### Computed Grüneisen parameter, lattice parameter a and Debye temperature of crystals of space group P4/mmm that contain molybdenum

Here are 6 crystals of space group P4/mmm that contain molybdenum with their Grüneisen parameter, lattice parameter a and Debye temperature. None of these numbers were measured. They come from PET-OMAD-S calculations run in UPET.

```json
[
  {"crystal": "TaW2Mo", "Grüneisen parameter at 300 K": 1.64, "a (Å)": 4.49, "elastic Debye temperature (K)": 313.74},
  {"crystal": "TaMo3", "Grüneisen parameter at 300 K": 1.58, "a (Å)": 3.16, "elastic Debye temperature (K)": 348.06},
  {"crystal": "Ti2RuMo", "Grüneisen parameter at 300 K": 1.67, "a (Å)": 3.06, "elastic Debye temperature (K)": 356.04},
  {"crystal": "WMo3", "Grüneisen parameter at 300 K": 1.73, "a (Å)": 3.14, "elastic Debye temperature (K)": 376.81},
  {"crystal": "TiRu6Mo", "Grüneisen parameter at 300 K": 2.48, "a (Å)": 3.81, "elastic Debye temperature (K)": 451.61},
  {"crystal": "WMoSi4", "Grüneisen parameter at 300 K": 1.67, "a (Å)": 3.20, "elastic Debye temperature (K)": 620.64}
]
```

At the top for Grüneisen parameter stands TiRu6Mo, with 2.48. At the bottom stands TaMo3, with 1.58. The Debye temperature and the Grüneisen parameter tend to rise together. Where the Debye temperature is higher, the Grüneisen parameter is usually larger too. WMoSi4 and WMo3 go against the trend. The Debye temperature is 620.64 K for WMoSi4 and 376.81 K for WMo3. But the Grüneisen parameter is 1.67 for WMoSi4 and 1.73 for WMo3, so it is smaller for WMoSi4.